The following table collects calculated Fermi velocity, formation energy, volume per atom and lattice parameter c for 10 crystals of space group R-3m that contain nitrogen. We obtain them with rev-vdW-DF2 in CP2K.

```
crystal  mean Fermi velocity (×10⁵ m/s)  formation energy (eV/atom)  volume per atom (Å³)   c (Å)
TiNbN2                              7.1                      -1.603                 10.18  15.171
Hf2CN                               9.2                      -1.691                 11.86  15.815
Mo2N                                4.0                      -0.387                 12.11  15.006
Zr2CN                               8.2                      -1.563                 12.47  16.071
LuZrN2                              8.2                      -2.085                 12.47  16.129
YZrN2                               8.3                      -2.044                 13.10  16.465
LaZrN2                              7.4                      -1.776                 14.66  17.669
Ca2N                                4.6                      -0.897                 23.85  19.082
Sr2N                                4.7                      -0.697                 29.56  20.776
Ba2N                                3.0                      -0.578                 35.59  22.654
```

When we move to crystals whose Fermi velocity is higher, the formation energy mostly becomes lower. The tendency does not hold for Hf2CN and LuZrN2. Although Hf2CN has a higher Fermi velocity (9.2 ×10⁵ m/s against 8.2 ×10⁵ m/s), its formation energy is higher than that of LuZrN2 (-1.691 eV/atom against -2.085 eV/atom). Splitting the table, we find a mean Fermi velocity of 8.0 ×10⁵ m/s for the 4 crystals that contain zirconium and of 5.4 ×10⁵ m/s for all others.